# Bromine-doped crystals that contain chlorine and their computed maximum gap near the Fermi level and substitution energy

I calculated the maximum gap near the Fermi level and substitution energy of 9 bromine-doped crystals that contain chlorine with PBE, using VASP 6.6.1, and put the results in the table below.

<table>
<tr><th>crystal</th><th>crystal structure</th><th>defect</th><th>max. gap near the Fermi level (eV)</th><th>substitution energy (eV)</th></tr>
<tr><td>NaCl</td><td>rock salt</td><td>Br-doped, cell of 32 atoms</td><td>4.9</td><td>0.426</td></tr>
<tr><td>LiCl</td><td>wurtzite</td><td>Br-doped, cell of 36 atoms</td><td>5.8</td><td>0.483</td></tr>
<tr><td>TiZnCl2O2</td><td>–</td><td>Br-doped, sheet, cell of 24 atoms</td><td>2.2</td><td>0.350</td></tr>
<tr><td>Na3Ag2Cl5</td><td>R-3m</td><td>Br-doped, cell of 30 atoms</td><td>2.6</td><td>0.414</td></tr>
<tr><td>LaCl3</td><td>P6_3/m</td><td>Br-doped, cell of 24 atoms</td><td>3.6</td><td>0.470</td></tr>
<tr><td>LuBi2ClO4</td><td>P4/mmm</td><td>Br-doped, cell of 32 atoms</td><td>1.5</td><td>0.297</td></tr>
<tr><td>SrCl2</td><td>fluorite</td><td>Br-doped, cell of 24 atoms</td><td>5.1</td><td>0.521</td></tr>
<tr><td>CsCl</td><td>CsCl type</td><td>Br-doped, cell of 32 atoms</td><td>4.9</td><td>0.266</td></tr>
<tr><td>CuCl</td><td>zinc blende</td><td>Br-doped, cell of 32 atoms</td><td>0.5</td><td>0.202</td></tr>
</table>

Of all the entries, Br-doped LiCl comes out with the largest maximum gap near the Fermi level (5.8 eV), while the smallest maximum gap near the Fermi level belongs to Br-doped CuCl (0.5 eV). As a rough trend, the entries with a higher substitution energy also have a larger maximum gap near the Fermi level. One case that doesn't fit is Br-doped Na3Ag2Cl5 compared with Br-doped CsCl. The substitution energy of Br-doped Na3Ag2Cl5 is 0.414 eV and that of Br-doped CsCl is 0.266 eV, but the maximum gap near the Fermi level of Br-doped Na3Ag2Cl5 (2.6 eV) is smaller than the 4.9 eV of Br-doped CsCl. All defects here are neutral, with energies given for atoms exchanged with the pure elements.